We calculate the elastic constant C12, elastic constant C44 and mean nearest-neighbour distance of 9 crystals of space group Fm-3m with r2SCAN, using VASP, and collect the results in the table below.

```json
[
  {"crystal": "Sr2LuFeO6", "C12 (GPa)": 86, "C44 (GPa)": 69.52, "mean nearest-neighbour distance (Å)": 2.074},
  {"crystal": "Ba2MnTeO6", "C12 (GPa)": 97, "C44 (GPa)": 84.79, "mean nearest-neighbour distance (Å)": 2.158},
  {"crystal": "Rb2NbBiO6", "C12 (GPa)": 60, "C44 (GPa)": 92.69, "mean nearest-neighbour distance (Å)": 2.195},
  {"crystal": "BaSrNb2O6", "C12 (GPa)": 104, "C44 (GPa)": 76.74, "mean nearest-neighbour distance (Å)": 2.204},
  {"crystal": "Rb2KAsF6", "C12 (GPa)": 16, "C44 (GPa)": 7.03, "mean nearest-neighbour distance (Å)": 2.325},
  {"crystal": "K2ReBr6", "C12 (GPa)": 12, "C44 (GPa)": 9.90, "mean nearest-neighbour distance (Å)": 2.781},
  {"crystal": "Cs2AgAsBr6", "C12 (GPa)": 18, "C44 (GPa)": 11.10, "mean nearest-neighbour distance (Å)": 2.923},
  {"crystal": "Cs2PtI6", "C12 (GPa)": 8, "C44 (GPa)": 7.56, "mean nearest-neighbour distance (Å)": 3.010},
  {"crystal": "K2ReI6", "C12 (GPa)": 10, "C44 (GPa)": 7.61, "mean nearest-neighbour distance (Å)": 3.021}
]
```

Of all crystals listed, K2ReI6 shows the largest mean nearest-neighbour distance, at 3.021 Å, while Sr2LuFeO6 shows the smallest, at 2.074 Å. The elastic constant C12 and the mean nearest-neighbour distance run in opposite directions, with a higher elastic constant C12 generally going with a smaller mean nearest-neighbour distance. BaSrNb2O6 departs from this trend: its elastic constant C12 is higher than that of Sr2LuFeO6 (104 GPa against 86 GPa), yet its mean nearest-neighbour distance is larger (2.204 Å against 2.074 Å).